## Substitution energy, change in volume per atom and distance to the site's neighbours of point defects in crystals that contain indium

The substitution energy, change in volume per atom and distance to the site's neighbours given here for 8 point defects in crystals that contain indium were obtained by calculation, with LDA as the method and the unnamed code as the code.

| crystal | crystal structure | defect | substitution energy (eV) | change in volume (%) | mean distance to neighbours (Å) |
|---|---|---|---|---|---|
| YIn3N4 | Pm-3m | C-doped, cell of 32 atoms | 3.7 | 0.55 | 2.3448 |
| InN | wurtzite | Pb-doped, cell of 36 atoms | 1.8 | 1.14 | 2.2005 |
| Sc2InN3 | P-3m1 | Ge-doped, +3% biaxial strain in the (0001) plane, cell of 24 atoms | 1.3 | -0.58 | 2.2131 |
| InPS4 | I-4 | Ge-doped, cell of 30 atoms | 1.2 | 0.32 | 2.2034 |
| GaIn3SbP3 | R3m | Sn-doped, cell of 32 atoms | 1.0 | 2.01 | 2.6278 |
| GaInAs2 | P3m1 | Cd-doped, cell of 32 atoms | 0.6 | -0.56 | 2.5422 |
| InAs | rock salt | Se-doped, cell of 32 atoms | -1.1 | 0.27 | 2.8366 |
| Al2InBSb4 | R3m | Be-doped, cell of 32 atoms | -1.8 | 0.32 | 2.5259 |

Among all entries, Se-doped InAs shows the largest distance to the site's neighbours and Pb-doped InN the smallest distance to the site's neighbours, with values of 2.8366 Å and 2.2005 Å respectively. For most pairs of crystals in the table, the one whose substitution energy is higher has the smaller distance to the site's neighbours. The comparison between C-doped YIn3N4 and Ge-doped InPS4 departs from this pattern, since C-doped YIn3N4 has the higher substitution energy, 3.7 eV against 1.2 eV, while its distance to the site's neighbours is larger, 2.3448 Å against 2.2034 Å.

All defects are treated as neutral, with energies given for atoms exchanged with the pure elements.